Table of maximum atomic spin moment, density of states near the Fermi level and mean nearest-neighbour distance for crystals that contain cobalt

The table lists the maximum atomic spin moment, density of states near the Fermi level and mean nearest-neighbour distance of 8 crystals that contain cobalt, calculated with PBEsol in VASP 6.6.1.

```
crystal           max. spin moment of an atom (μB)  DOS within 0.2 eV of the Fermi level (states/eV per atom)  mean nearest-neighbour distance (Å)
TiCo4Mo (F-43m)                               0.01                                                       1.72                                 2.44
CoPt (CsCl type)                              1.89                                                       1.71                                 2.57
Co3Rh3Ru2 (P3m1)                              1.81                                                       1.24                                 2.55
AlCo3 (Pmmn)                                  1.25                                                       1.23                                 2.45
AlCoCuRu (P4mm)                               1.03                                                       1.18                                 2.48
NbCo3Ru2 (P3m1)                               1.25                                                       1.16                                 2.50
Li6CoPb2 (P-62m)                              1.37                                                       0.66                                 2.74
CoS2 (Pnnm)                                   0.78                                                       0.55                                 2.19
```

CoPt has the largest maximum atomic spin moment in the table (1.89 μB) and TiCo4Mo the smallest (0.01 μB). There is a general tendency for the maximum atomic spin moment to increase with the mean nearest-neighbour distance. TiCo4Mo and CoS2 go against this: TiCo4Mo has the larger mean nearest-neighbour distance (2.44 Å against 2.19 Å), yet its maximum atomic spin moment is smaller (0.01 μB against 0.78 μB). The mean nearest-neighbour distance hardly differs between TiCo4Mo and AlCo3 (2.44 Å, 2.45 Å), while the maximum atomic spin moment does: 0.01 μB against 1.25 μB.